The table lists mean nearest-neighbour distance, ionisation energy and minimum direct gap for 14 films that contain oxygen, calculated with LDA in CP2K 2026.2.

```
crystal           crystal structure                     film  mean nearest-neighbour distance (Å)  ionisation energy (eV)  minimum direct gap (eV)
SiO2(100)                         –    8 Å, O at the surface                                 1.61                     8.7                    6.753
Al2O3(100)                     C2/m                   17.4 Å                                 1.77                     7.0                    4.772
Al2Ge2O7(001)                  C2/c                    4.6 Å                                 1.68                     6.7                    3.485
ZrO2(100)                  P4_2/nmc                    9.0 Å                                 2.04                     5.5                    3.028
VAlO4(100)                    I-4m2                    3.7 Å                                 1.74                     8.0                    3.008
LaYO3(11-20)                   P3m1                    5.7 Å                                 2.18                     4.1                    2.759
TiO2(001)                         –    9 Å, O at the surface                                 1.83                     6.7                    2.732
Mg2ZnSnO4(110)                    –   8 Å, Sn at the surface                                 2.09                     4.8                    2.614
NaNO2(010)                     Imm2                    5.4 Å                                 1.51                     6.5                    2.454
Al5InO9(0001)                     –  13 Å, In at the surface                                 1.84                     5.0                    2.225
ZrTiO4(001)                    P2/c                   10.3 Å                                 1.92                     6.3                    2.206
CaMgZnO3(001)                     –   9 Å, Ca at the surface                                 2.10                     3.1                    1.428
Bi2SeO2(101)                 I4/mmm                   11.1 Å                                 2.35                     4.9                    1.325
Cu6Ag2SeO3(0001)                  –  12 Å, Se at the surface                                 1.92                     5.1                    0.965
```

A higher ionisation energy mostly goes with a smaller mean nearest-neighbour distance in this table. Compared with NaNO2(010), Al2O3(100) has a higher ionisation energy (7.0 eV against 6.5 eV) but a larger mean nearest-neighbour distance (1.77 Å against 1.51 Å), contrary to the tendency. Of all entries, SiO2(100) shows the highest ionisation energy (8.7 eV) and CaMgZnO3(001) the lowest (3.1 eV).